### Table: band gaps for crystals of space group Imm2 that contain arsenic

This table holds the band gaps for 12 crystals of space group Imm2 that contain arsenic. None of it is measured: the numbers were computed with r2SCAN, using GPAW. The mean atomic mass column is taken from the formula, not from any of the runs.

```
crystal    band gap (eV)  mean atomic mass (u)
B5As2P3            1.255                    30
Al3As2P            1.796                    44
In2B3As5           0.312                    64
Ga3In2As5          0.449                    81
In5As3P2           0.410                    86
Ga3Sb2As           0.371                    88
GaIn4As5           0.150                    90
In5As4P            0.262                    90
TaNbAsP            0.000                    95
LaYRh2As2          0.000                    97
TaNbAs2            0.000                   106
In3Sb2As           0.000                   110
```

For the 5 entries that contain phosphorus, the mean band gap comes to 0.745 eV. For all other entries it is 0.183 eV. The mean atomic mass and the band gap mostly move in opposite directions here, with a few crystals out of step. An exception to watch for is In5As3P2. Its mean atomic mass of 86 u is above the 64 u of In2B3As5, and still its band gap (0.410 eV) is larger than that of In2B3As5 (0.312 eV).